Calculated volume per atom and density of crystals that contain carbon

Listed here are the volume per atom and density of 13 crystals that contain carbon, as obtained from PBEsol calculations run in Quantum ESPRESSO. The mean atomic mass column needs no calculation, since it follows from the formula alone.

```
crystal,mean atomic mass (u),volume per atom (Å³),density (g/cm³)
HfTaC2 (R-3m),96,11.524,13.813
Ta3NbC4 (P2/c),85,10.959,12.952
YRe2GeC (Cmcm),109,15.780,11.491
Hf3Nb3CN5 (P2/m),75,11.073,11.200
TaVCN (P31m),64,9.872,10.845
Zr4Nb2C3N3 (Pm),52,11.698,7.438
Ti2Mo2CN (Cmmm),52,12.231,7.097
TiCrAlC (P6_3mc),35,12.046,4.785
Ti3SiC2 (P6_3/mmc),33,11.737,4.615
Zr2Al4C5 (R-3m),32,11.881,4.453
NbSi2C3 (P3m1),31,11.535,4.441
Si2GeC (P3m1),35,14.953,3.909
TiSiC2 (P3m1),25,11.474,3.617
```

No crystal in the table exceeds the density of HfTaC2, which is 13.813 g/cm³, and none falls below that of TiSiC2, which is 3.617 g/cm³. On the whole, a higher density goes together with a higher mean atomic mass in this table. Compare Zr2Al4C5 with Si2GeC. The density of Zr2Al4C5 is higher (4.453 g/cm³ against 3.909 g/cm³), while its mean atomic mass is lower (32 u against 35 u), contrary to the tendency. The volume per atom of Si2GeC is 14.953 Å³, that of Zr2Al4C5 only 11.881 Å³. This difference accounts for the lower density of Si2GeC, despite its heavier atoms, because density is the mean atomic mass divided by the volume per atom. Averaged over the 3 crystals that contain tantalum, the density is 12.537 g/cm³. The remaining crystals give a mean of 6.305 g/cm³.